### Comparing density of states near the Fermi level and change in volume per atom among point defects in crystals that contain lutetium

For 10 point defects in crystals that contain lutetium, we collect here the density of states near the Fermi level and change in volume per atom as calculated with PBEsol using VASP.

| crystal | crystal structure | defect | DOS within 0.4 eV of the Fermi level (states/eV per atom) | change in volume (%) |
|---|---|---|---|---|
| LuOs3B2 | P6/mmm | Al-doped, cell of 36 atoms | 0.6 | 2.319 |
| LuH2 | I4/mmm | Y-doped, −2% biaxial strain in the (001) plane, cell of 24 atoms | 0.2 | 0.950 |
| LuTe | NiAs type | 25% I | 0.6 | −0.519 |
| LuBi | rock salt | 12.5% Si | 0.2 | −2.830 |
| LuSc2N3 | P-3m1 | 16.7% C | 0.2 | 1.863 |
| LuB2C2 | P4/mbm | 12.5% N | 0.2 | −0.689 |
| LuFe2 | cubic Laves | 25% Ta | 0.9 | −2.753 |
| LuAl3 | P6_3/mmc | Zn-doped, cell of 24 atoms | 0.4 | −0.411 |
| Lu2TlAg | Heusler | 12.5% Au | 0.7 | −0.223 |
| LuS | rock salt | 25% Cl | 0.5 | 0.315 |

For these crystals, the density of states near the Fermi level and the change in volume per atom appear to vary independently of each other.